Point defects in crystals that contain oxygen: substitution energy, distance to the site's neighbours, maximum atomic spin moment and gap between filled and empty levels

Listed here are 8 point defects in crystals that contain oxygen together with their substitution energy, distance to the site's neighbours, maximum atomic spin moment and gap between filled and empty levels. The values come from rVV10 calculations run in the unnamed plane-wave code.

```
crystal	crystal structure	defect	substitution energy (eV)	mean distance to neighbours (Å)	max. spin moment of an atom (μB)	gap between filled and empty levels (eV)
HgO	Pnma	N-doped, cell of 32 atoms	3.6	2.082	0.586	0.659
MoO3	P2_1/m	In-doped, cell of 32 atoms	7.7	2.126	1.334	0.430
SrBi2O4	C2/m	P-doped, cell of 28 atoms	4.8	2.557	0.510	0.409
NiO2	CdI2 type	Co-doped, cell of 54 atoms	-0.5	1.889	0.654	0.248
CrO3	Ama2	Cl-doped, cell of 32 atoms	1.8	2.269	0.214	0.075
AgNO2	Imm2	C-doped, cell of 32 atoms	-1.3	1.246	0.083	0.048
MnFeH4O4	P2/m	Al-doped, cell of 40 atoms	-2.8	1.938	4.151	0.000
CuSiO3	Pmma	Li-doped, cell of 40 atoms	-2.4	1.923	0.623	0.000
```

Crystals with a larger gap between filled and empty levels tend to have a higher substitution energy as well. For N-doped HgO and In-doped MoO3, the relation is reversed. The gap between filled and empty levels of N-doped HgO is larger (0.659 eV against 0.430 eV), but its substitution energy is lower (3.6 eV against 7.7 eV). All defects are taken as neutral. Their energies refer to atoms exchanged with the pure elements.